This table holds calculated values of defect formation energy and density of states near the Fermi level for 12 point defects in crystals that contain platinum. The calculations used PBE and were run in VASP.

| crystal | crystal structure | defect | defect formation energy (eV) | DOS within 0.4 eV of the Fermi level (states/eV per atom) |
|---|---|---|---|---|
| PtTeSe | P3m1 | Te vacancy, cell of 26 atoms | 1.6 | 0.37 |
| LaLuPt2Bi2 | R3m | La-on-Pt antisite (next to 4 Bi, 1 La and 3 Lu), cell of 24 atoms | 4.9 | 0.35 |
| Ni3PtSi4 | Pmc2_1 | Pt interstitial, cell of 33 atoms | 0.6 | 0.29 |
| PdPtSiGe | Pmc2_1 | Pt-on-Pd antisite, cell of 32 atoms | −0.2 | 0.28 |
| PtSn | NiAs type | Sn-on-Pt antisite, cell of 32 atoms | 1.0 | 0.41 |
| CuPt | R-3m | O interstitial, cell of 33 atoms | 1.0 | 0.59 |
| AlPtMo6 | Pm-3 | Pt-on-Al antisite, cell of 32 atoms | 0.7 | 0.78 |
| CoNiPt | P3m1 | Ni-on-Co antisite, cell of 27 atoms | −0.1 | 1.24 |
| NiPtSi2 | Pmn2_1 | Si-on-Pt antisite, cell of 32 atoms | 3.0 | 0.35 |
| PtRu5 | P-6m2 | Ru vacancy (site 1 of 3), +1.5% biaxial strain in the (0001) plane, cell of 23 atoms | 2.3 | 1.08 |
| Al5NiPt2Ru2 | P4mm | Al vacancy (next to 6 Al, 4 Pt and 4 Ru), cell of 39 atoms | 3.0 | 0.50 |
| Au3Pt5 | I4/mmm | Pt-on-Au antisite (next to 4 Au and 8 Pt), cell of 32 atoms | −0.1 | 0.98 |

We find no clear link between the defect formation energy and the density of states near the Fermi level for this set of crystals. At the top of the defect formation energy range stands the La-on-Pt antisite in LaLuPt2Bi2 with 4.9 eV. At the bottom stands the Pt-on-Pd antisite in PdPtSiGe with −0.2 eV. The defects are neutral, and their energies are for atoms exchanged with the pure elements.